**The mean nearest-neighbour distance and density of states near the Fermi level of sheets that contain tin**

In the following table I have gathered the mean nearest-neighbour distance and density of states near the Fermi level of 11 sheets that contain tin, which were obtained from PBE calculations carried out in VASP.

| crystal | mean nearest-neighbour distance (Å) | DOS within 0.2 eV of the Fermi level (states/eV per atom) |
|---|---|---|
| CuSnO2 | 2.029 | 0.25 |
| TiSnTe2Se2 | 2.667 | 0.33 |
| Zr2HfSnTe8 | 2.904 | 0.33 |
| HfSnTe4 | 2.911 | 0.34 |
| TaSnSe3S | 2.561 | 0.40 |
| MoSnTe2Se2 | 2.653 | 0.41 |
| NbSnTe2Se2 | 2.698 | 0.45 |
| Ti2MoSn2Se10 | 2.583 | 0.50 |
| AuSnBiTe4 | 2.995 | 0.70 |
| VSiSnC | 2.107 | 0.79 |
| ZrSiSnC | 2.173 | 1.01 |

In this table, the mean nearest-neighbour distance and the density of states near the Fermi level do not seem to be related in any clear way. The density of states near the Fermi level ranges from 0.25 states/eV per atom for CuSnO2, which has the lowest density of states near the Fermi level, up to 1.01 states/eV per atom for ZrSiSnC, which has the highest density of states near the Fermi level.